The table lists the calculated density and volume per atom of 17 crystals that contain copper, obtained with LDA in VASP. The column of mean atomic mass comes from the formula, not from the calculations.

| crystal | structure | density (g/cm³) | volume per atom (Å³) | mean atomic mass (u) |
|---|---|---|---|---|
| InCuTe2 | I-42d | 6.26 | 28.8 | 108 |
| NiCu2Hg | P4/mmm | 12.53 | 12.8 | 97 |
| Ti2CuPt | P4mm | 10.32 | 14.3 | 89 |
| Cu11Ag3Ir2 | P3m1 | 11.66 | 12.5 | 88 |
| InCu2Ag | F-43m | 9.91 | 14.7 | 87 |
| La2Co3Cu3 | Pmmm | 9.20 | 14.6 | 81 |
| Er2Al3Cu | R-3m | 7.40 | 17.9 | 80 |
| CuMo | P4/mmm | 10.13 | 13.1 | 80 |
| InCoNiCu | F-43m | 9.94 | 12.4 | 74 |
| InCuS | Cmme | 4.67 | 24.9 | 70 |
| NiCu | WC type | 9.72 | 10.4 | 61 |
| Sc8Al4CuAg3 | Pm-3m | 4.80 | 18.5 | 53 |
| Ti3AlCu2 | Pmmn | 5.85 | 14.1 | 50 |
| GaInCu2O4 | P-3m1 | 6.54 | 11.9 | 47 |
| AlCu | CsCl type | 5.98 | 12.6 | 45 |
| GaCuO2 | R3m | 6.00 | 11.4 | 41 |
| MgCuO2 | I4_1/amd | 5.49 | 9.1 | 30 |

As a tendency, a higher density is found together with a higher mean atomic mass. One exception is InCuTe2, whose mean atomic mass (108 u) is higher than that of CuMo (80 u) while its density (6.26 g/cm³) is lower than that of CuMo (10.13 g/cm³). The lower density of InCuTe2 relative to CuMo, despite heavier atoms, follows from its larger volume per atom: 28.8 Å³ for InCuTe2 and 13.1 Å³ for CuMo. The same holds for InCuS and GaCuO2: although the mean atomic mass of InCuS (70 u) is higher than that of GaCuO2 (41 u), the density of InCuS (4.67 g/cm³) is lower than that of GaCuO2 (6.00 g/cm³). Since density is mean atomic mass over volume per atom, the larger volume per atom of InCuS (24.9 Å³, compared with 11.4 Å³ for GaCuO2) outweighs its heavier atoms and makes it less dense. The 3 crystals that contain nickel have a mean density of 10.73 g/cm³, the others one of 7.44 g/cm³.